## Electron affinity and ionisation energy of sheets that contain phosphorus

We calculated electron affinity and ionisation energy for 9 sheets that contain phosphorus. All values come from r2SCAN calculations carried out in VASP 6.6.1.

```
crystal,electron affinity (eV),ionisation energy (eV)
SbPO4,1.964,6.99
GeP,3.956,5.91
PbPTe3,4.041,5.39
GeSnPI,4.132,5.34
BP,4.155,5.25
GeSnPBr,4.242,5.51
CrPS4,4.682,6.15
CdPSe3,4.726,6.12
Cr2AsPS8,5.332,6.23
```

No clear connection between ionisation energy and electron affinity can be seen among these crystals. Among these crystals, SbPO4 has the highest ionisation energy, 6.99 eV, and BP has the lowest, 5.25 eV.